Each row holds one of 14 crystals of space group P-3m1, together with its Poisson's ratio, elastic constant C13, mean nearest-neighbour distance and transverse speed of sound. The values come from PET-OMat-S calculations run in UPET 0.3.1.

| crystal | Poisson's ratio | C13 (GPa) | mean nearest-neighbour distance (Å) | transverse speed of sound (km/s) |
|---|---|---|---|---|
| BaSn2 | 0.260 | 17 | 3.180 | 1.7 |
| HgSn2Se3 | 0.421 | 27 | 2.858 | 0.9 |
| KIrS2 | 0.258 | 36 | 2.612 | 2.6 |
| In2AuSb3 | 0.391 | 45 | 2.942 | 1.2 |
| CuAgSb2 | 0.377 | 45 | 2.748 | 1.5 |
| CuAu3Sn4 | 0.354 | 53 | 2.761 | 1.5 |
| MnFeSe2 | 0.316 | 74 | 2.496 | 2.5 |
| Al2CuRu3 | 0.309 | 109 | 2.570 | 3.2 |
| Nb4Cr2C3 | 0.322 | 114 | 2.113 | 3.4 |
| Zr2PC | 0.279 | 120 | 2.442 | 3.7 |
| Zr2BC | 0.246 | 131 | 2.392 | 4.3 |
| LaScAl2O6 | 0.318 | 141 | 1.946 | 3.8 |
| Ta2CrC3 | 0.227 | 158 | 2.166 | 3.8 |
| ZrTa2N3 | 0.374 | 261 | 2.218 | 2.6 |

Sorting by mean nearest-neighbour distance brings out a trend: the elastic constant C13 is mostly lower where the mean nearest-neighbour distance is larger, even if not in every case. One exception is CuAu3Sn4: its mean nearest-neighbour distance is larger than that of KIrS2 (2.761 Å against 2.612 Å), yet its elastic constant C13 is higher, at 53 GPa against 36 GPa. Of all entries, ZrTa2N3 has the highest elastic constant C13 (261 GPa) and BaSn2 the lowest (17 GPa).